Values of distance to the site's neighbours and maximum gap near the Fermi level for 8 point defects in crystals that contain antimony are given below. They were calculated with the unnamed plane-wave code at the PBEsol level.

| crystal | crystal structure | defect | mean distance to neighbours (Å) | max. gap near the Fermi level (eV) |
|---|---|---|---|---|
| Al2Ga4SbAs5 | Pm | Te-doped, cell of 48 atoms | 2.69 | 0.3 |
| SbO2 | C2/c | Se-doped, cell of 36 atoms | 1.90 | 2.0 |
| ScBiSb2Te6 | – | Ge-doped, sheet, cell of 20 atoms | 2.93 | 0.8 |
| TaGa2SbO8 | Cmmm | Ge-doped, cell of 48 atoms | 1.93 | 1.5 |
| Sb4Te3S3 | – | Bi-doped, sheet, cell of 20 atoms | 3.19 | 0.4 |
| RhSbS4 | – | 12.5% Bi, sheet | 2.81 | 0.3 |
| KBi2SbO6 | R3 | P-doped, cell of 40 atoms | 1.76 | 2.6 |
| AlGa2Sb3 | C222_1 | 6.25% Mg | 2.75 | 0.5 |

In most cases, the crystal with the larger maximum gap near the Fermi level has the smaller distance to the site's neighbours. Compare Ge-doped ScBiSb2Te6 with Te-doped Al2Ga4SbAs5. The maximum gap near the Fermi level is 0.8 eV for Ge-doped ScBiSb2Te6 and 0.3 eV for Te-doped Al2Ga4SbAs5. The distance to the site's neighbours is 2.93 Å for Ge-doped ScBiSb2Te6 and 2.69 Å for Te-doped Al2Ga4SbAs5, so Ge-doped ScBiSb2Te6 has the larger distance to the site's neighbours despite its larger maximum gap near the Fermi level. Mean maximum gap near the Fermi level: 2.0 eV for the 3 crystals that contain oxygen, 0.5 eV for the rest.